Computed values for films that contain cobalt: mean nearest-neighbour distance, work function and net spin moment per atom

The following data cover 8 films that contain cobalt. Their mean nearest-neighbour distance, work function and net spin moment per atom were calculated with PBE, using VASP.

| crystal | crystal structure | film | mean nearest-neighbour distance (Å) | work function (eV) | net moment per atom (μB) |
|---|---|---|---|---|---|
| FeCo(11-20) | WC type | 6.2 Å | 2.3977 | 4.234 | 2.23 |
| Fe4CoNi2(0001) | R-3m | 11.5 Å | 2.3705 | 3.932 | 2.05 |
| Co2Rh(11-20) | CdI2 type | 6.5 Å | 2.4241 | 4.421 | 1.42 |
| Co5Rh2(111) | – | 14 Å, Rh at the surface | 2.4855 | 5.194 | 1.32 |
| FeCoB(110) | Fmmm | 5.4 Å | 2.0435 | 4.361 | 1.11 |
| CoPd(11-20) | R-3m | 6.7 Å | 2.5037 | 4.480 | 1.11 |
| AlCo2Ni2Pt(001) | – | 13 Å, Al at the surface | 2.5279 | 4.716 | 0.74 |
| CoSe2(001) | Pa-3 | 8.8 Å | 2.3789 | 4.644 | 0.14 |

The mean nearest-neighbour distance ranges from 2.0435 Å for FeCoB(110) to 2.5279 Å for AlCo2Ni2Pt(001). Where the work function is larger, the mean nearest-neighbour distance is generally larger too. Compare CoSe2(001) with Co2Rh(11-20): the work function is 4.644 eV for CoSe2(001) and 4.421 eV for Co2Rh(11-20), so larger for CoSe2(001), whereas the mean nearest-neighbour distance of CoSe2(001), 2.3789 Å, is smaller than that of Co2Rh(11-20), 2.4241 Å.